Computed lattice parameter a and density of crystals with the rock-salt structure

Each of the 9 crystals with the rock-salt structure in the table has been treated with MS-B86bl in VASP, and the lattice parameter a and density given there are the results of these calculations.

```
crystal  a (Å)  density (g/cm³)
CdTe     6.074             7.12
InSe     5.882             6.32
GaTe     5.843             6.57
CdSe     5.715             6.81
InAs     5.697             6.82
GaSe     5.519             5.88
AlSe     5.439             4.37
GaS      5.249             4.67
TiN      4.250             5.35
```

The table shows a general tendency for the density to rise with the lattice parameter a, even if individual crystals depart from it. The tendency is not without exceptions. Thus InSe has a larger lattice parameter a than InAs (5.882 Å against 5.697 Å), yet its density is lower: 6.32 g/cm³ compared with 6.82 g/cm³. In the series GaS 4.67 g/cm³, GaSe 5.88 g/cm³, GaTe 6.57 g/cm³, one element is replaced at each step by the next member down its group, and the density rises each time.